For 6 crystals of space group P3_221, the table gives the minimum direct gaps as calculated with HSE06 in VASP 6.6.1. All crystal structures are relaxed beforehand with PBEsol. The calculations do not produce the mean atomic mass, which follows from the chemical formula.

```
crystal  mean atomic mass (u)  minimum direct gap (eV)
HgO                     108.3                    2.785
SiO2                     20.0                    7.971
HgSe                    139.8                    1.296
SiSe2                    62.0                    2.514
TiO2                     26.6                    5.149
Se                       79.0                    1.122
```

Of all crystals listed, SiO2 shows the largest minimum direct gap, at 7.971 eV, while Se shows the smallest, at 1.122 eV. The data show a broad trend in which the minimum direct gap is smaller where the mean atomic mass is higher. The tendency does not hold for HgO and SiSe2. With a mean atomic mass of 108.3 u, HgO exceeds SiSe2 (62.0 u) in this respect, but its minimum direct gap of 2.785 eV is larger than that of SiSe2, which is 2.514 eV.